Here are 7 crystals that contain carbon, each with its mean nearest-neighbour distance, density and band gap. The numbers come from calculations with PBE+D4, run in VASP 6.6.1.

```json
[
  {"crystal": "LiHgB2C2 (P-3m1)", "mean nearest-neighbour distance (Å)": 1.9086, "density (g/cm³)": 6.8, "band gap (eV)": 0.000},
  {"crystal": "YbC6 (P6_3/mmc)", "mean nearest-neighbour distance (Å)": 1.6091, "density (g/cm³)": 5.8, "band gap (eV)": 0.000},
  {"crystal": "SiC (WC type)", "mean nearest-neighbour distance (Å)": 2.0751, "density (g/cm³)": 3.7, "band gap (eV)": 0.000},
  {"crystal": "SiC (P6_3mc)", "mean nearest-neighbour distance (Å)": 1.8821, "density (g/cm³)": 3.2, "band gap (eV)": 2.227},
  {"crystal": "SiC (R3m)", "mean nearest-neighbour distance (Å)": 1.8825, "density (g/cm³)": 3.2, "band gap (eV)": 1.953},
  {"crystal": "SiC (wurtzite)", "mean nearest-neighbour distance (Å)": 1.8807, "density (g/cm³)": 3.2, "band gap (eV)": 2.268},
  {"crystal": "SiC (zinc blende)", "mean nearest-neighbour distance (Å)": 1.8842, "density (g/cm³)": 3.2, "band gap (eV)": 1.353}
]
```

As a rule, the density is lower where the band gap is larger.

A known trait of PBE+D4 is that its band gaps are usually smaller than measured ones.